## Calculated c-axis product of resistivity and mean free path, basal-plane Drude plasma energy and volume per atom for crystals that contain zirconium

For this table I ran VASP with PBEsol on 6 crystals that contain zirconium and took their c-axis product of resistivity and mean free path, basal-plane Drude plasma energy and volume per atom from the output.

```
crystal            c-axis product of resistivity and mean free path (×10⁻¹⁶ Ω m²)  basal-plane Drude plasma energy (eV)  volume per atom (Å³)
ZrC (rock salt)                                                              31.3                                  3.18                  12.7
Zr2Si (I4/mcm)                                                               12.3                                  2.83                  18.9
ZrNbMoC2 (R3m)                                                               19.3                                  3.93                  13.0
ZrHfC2 (P4/mmm)                                                              29.1                                  3.21                  12.5
ZrTaCN (R3m)                                                                 12.8                                  7.30                  11.5
ZrNb2CN2 (I4/mmm)                                                            14.2                                  8.37                  11.2
```

I see a general trend: a higher basal-plane Drude plasma energy usually comes with a smaller volume per atom. Compare ZrNbMoC2 with ZrC. The basal-plane Drude plasma energy of ZrNbMoC2 is 3.93 eV, that of ZrC 3.18 eV, but the volume per atom of ZrNbMoC2, 13.0 Å³, is larger than that of ZrC, 12.7 Å³. The volume per atom ranges from 11.2 Å³ for ZrNb2CN2 up to 18.9 Å³ for Zr2Si. Calculations of this kind do not tell us whether all of these crystals can actually be made, and some of them exist only on paper.